# Crystals that contain platinum: mean nearest-neighbour distance and density

For a first look at crystals that contain platinum, the table shows the mean nearest-neighbour distance and density of 15 of them, as calculated with PET-OMAD-S in UPET. One column is different from the rest: the mean atomic mass follows from the formula and is not a calculated result.

```
crystal            mean atomic mass (u)  mean nearest-neighbour distance (Å)  density (g/cm³)
Al4Ni3Pt (Im-3m)                  59.89                                 2.53              7.9
Li2GaPt (F-43m)                   69.67                                 2.59              8.6
Al6PtIr2 (Pmmm)                   82.38                                 2.54              8.0
PtS (P4_2/m)                     113.57                                 2.31             11.2
TiPt (CsCl type)                 121.47                                 2.72             13.1
AgPtRh3 (R3m)                    122.34                                 2.68             14.2
PtRu3 (Pmm2)                     124.57                                 2.65             15.1
GaCd3Pt2 (Pn-3m)                 132.85                                 2.71             10.8
Ta3Nb3GaPt (R-3)                 135.80                                 2.62             13.4
Pd5Pt3 (R-3m)                    139.67                                 2.75             15.8
Pt3Sn7 (Im-3m)                   141.62                                 2.81             10.7
La2AlPtPb2 (Imm2)                152.38                                 2.87              9.3
Sc2GaPt8Sb (R3m)                 153.50                                 2.70             14.7
PdPtW (Imm2)                     161.78                                 2.71             18.2
AuPt (Imma)                      196.03                                 2.81             20.5
```

As a general tendency, the mean nearest-neighbour distance is larger where the mean atomic mass is higher. Here is one case that does not fit: the mean atomic mass is 135.80 u for Ta3Nb3GaPt and 121.47 u for TiPt, while the mean nearest-neighbour distance is 2.62 Å for Ta3Nb3GaPt and 2.72 Å for TiPt, so Ta3Nb3GaPt has the smaller mean nearest-neighbour distance of the two.